**On the density of states near the Fermi level, mean nearest-neighbour distance and work function of films that contain platinum**

The following table contains the density of states near the Fermi level, mean nearest-neighbour distance and work function of 12 films that contain platinum. These values were obtained by calculation with PBEsol, run in VASP.

| crystal | crystal structure | film | DOS within 0.2 eV of the Fermi level (states/eV per atom) | mean nearest-neighbour distance (Å) | work function (eV) |
|---|---|---|---|---|---|
| NiPt(11-20) | WC type | 9.4 Å | 1.6 | 2.49 | 5.05 |
| TiPt(001) | Pmma | 9.6 Å | 1.1 | 2.68 | 3.93 |
| FeNi2Pt(110) | Imma | 6.3 Å | 1.0 | 2.49 | 5.28 |
| ScTaZnPt(110) | – | 9 Å, Ta at the surface | 0.8 | 2.62 | 4.36 |
| Cu3Pt2(10-11) | R-3m | 9.2 Å | 0.7 | 2.50 | 5.11 |
| Co3Pt2Si4(110) | – | 11 Å, Pt at the surface | 0.6 | 2.27 | 5.36 |
| BaPtSi(001) | – | 10 Å, Pt at the surface | 0.5 | 2.59 | 3.05 |
| NiPtSiGe(100) | Pmn2_1 | 5.2 Å | 0.5 | 2.32 | 4.63 |
| Al2Pt(110) | – | 8 Å, Al at the surface | 0.4 | 2.50 | 4.53 |
| AlIn3Pt2(010) | Cmmm | 18.8 Å | 0.4 | 2.63 | 4.55 |
| Ni2Pt2Si3Ge(010) | – | 11 Å, Ge at the surface | 0.4 | 2.36 | 4.75 |
| PtSi(100) | – | 8 Å, Si at the surface | 0.4 | 2.39 | 5.02 |

The work function ranged from 3.05 eV for BaPtSi(001) to 5.36 eV for Co3Pt2Si4(110). A smaller work function was usually found in the crystals whose mean nearest-neighbour distance was larger. Compared with NiPtSiGe(100), Cu3Pt2(10-11) had a larger mean nearest-neighbour distance, 2.50 Å against 2.32 Å, and yet a larger work function, 5.11 eV against 4.63 eV, contrary to the tendency.